# Crystals that contain iodine: effective hole mass and band gap

We calculated the effective hole mass and band gap of 9 crystals that contain iodine. The method was GLLB-SC, and the program was GPAW. All calculations start from structures that PBE+D3(BJ) had already relaxed. The column for mean atomic mass needs no calculation. The formula of each crystal determines it.

```
crystal  structure  mean atomic mass (u)  hole mass (mₑ)  band gap (eV)
SrPbPI        Pmm2                113.17             1.0           0.93
SrPbAsI       Pmm2                124.16             0.8           1.00
HfAsI         P3m1                126.77             2.7           1.97
ZnPbI4        P3m1                130.03             0.8           2.18
AuI       P4_2/ncm                161.94             0.5           2.18
ZrZnI6          R3                114.75             0.7           2.44
CuI           P3m1                 95.22             0.6           3.03
Ca4PI5      I4/mmm                 82.58             0.9           4.06
YBiI6           R3                132.41             2.5           4.51
```

The effective hole mass of HfAsI is the largest in this set, at 2.7 mₑ. At the other end, AuI has an effective hole mass of 0.5 mₑ. No clear trend links the band gap to the effective hole mass here.